## Calculated formation energy, transverse speed of sound and density for crystals of four elements

This table holds the calculated formation energy, transverse speed of sound and density of 14 crystals of four elements. The calculations were done in UPET at the PET-OMat-S level.

| crystal | formation energy (eV/atom) | transverse speed of sound (km/s) | density (g/cm³) |
|---|---|---|---|
| Al2CuAsS2 (I-4m2) | -0.6682 | 3.203 | 3.51 |
| AlGaIn2As4 (Pmm2) | -0.3031 | 2.478 | 4.90 |
| Zn3TeSeS (Imm2) | -0.6304 | 2.298 | 4.95 |
| BeAg2SnSe4 (I-4) | -0.3838 | 1.790 | 5.44 |
| BaSrCd4Si4 (Cm) | -0.1541 | 1.889 | 5.45 |
| Zr3CoNi4Si4 (Pm) | -0.7430 | 3.187 | 6.68 |
| ZrTi2Nb2N5 (Cm) | -1.4397 | 4.316 | 6.84 |
| Nb5TeSeS2 (Cm) | -0.7038 | 2.932 | 7.20 |
| ZrNb2CN2 (Imm2) | -1.0849 | 4.274 | 7.56 |
| Sc2Fe3Ru3C2 (P-4m2) | -0.2280 | 3.573 | 7.77 |
| In6CoCu2Ag3 (P2/m) | 0.0407 | 1.621 | 7.90 |
| Nb2CrWN4 (Amm2) | -0.7579 | 4.301 | 9.67 |
| Pd4PtRuBi6 (R-3) | -0.1598 | 1.430 | 11.96 |
| Mn3Co2Ni4Pt3 (P2/m) | -0.1205 | 2.640 | 11.97 |

In most cases, the crystal with the higher transverse speed of sound has the lower formation energy. This does not hold for Mn3Co2Ni4Pt3 and BeAg2SnSe4. The transverse speed of sound of Mn3Co2Ni4Pt3 is higher (2.640 km/s against 1.790 km/s), but its formation energy of -0.1205 eV/atom is higher than the -0.3838 eV/atom of BeAg2SnSe4. A further case that runs against the tendency: Sc2Fe3Ru3C2 has a higher transverse speed of sound than Zn3TeSeS (3.573 km/s and 2.298 km/s), and still its formation energy is higher, at -0.2280 eV/atom compared with -0.6304 eV/atom for Zn3TeSeS. The mean transverse speed of sound is 4.297 km/s for the 3 crystals that contain nitrogen and 2.458 km/s for all others. Not all of these crystals may be possible to make, and calculations of this kind can't tell us which. Some exist only on paper.